The table below lists formation energy and band gap for 8 crystals that contain oxygen, calculated with PBEsol in GPAW 26.7.0. Mean atomic mass comes from the formula alone, not from the calculations.

| crystal | structure | formation energy (eV/atom) | mean atomic mass (u) | band gap (eV) |
|---|---|---|---|---|
| KYZr2O6 | P4/mmm | −3.1712 | 41 | 2.66 |
| Ba2CeZrO6 | P4/mmm | −3.2464 | 60 | 2.34 |
| ZrTi3S7O | Cm | −1.4663 | 40 | 0.45 |
| Zr3SnO8 | Pm-3m | −2.9824 | 43 | 0.41 |
| Ba2Na3LaO6 | P4/mmm | −1.8148 | 48 | 0.00 |
| SnC3O8 | Cmmm | 0.1087 | 24 | 0.00 |
| NbBiSb2O10 | Pm | −1.4528 | 50 | 0.00 |
| Ti3VO8 | Immm | −2.8857 | 27 | 0.00 |

- 4 of the crystals contain zirconium. Their mean band gap is 1.47 eV, compared with 0.00 eV for the rest.
- There is an inverse tendency between formation energy and band gap. Where the formation energy is higher, the band gap is mostly smaller.
- ZrTi3S7O goes against this: its formation energy is higher than that of Ti3VO8 (−1.4663 eV/atom against −2.8857 eV/atom), yet its band gap is larger (0.45 eV against 0.00 eV).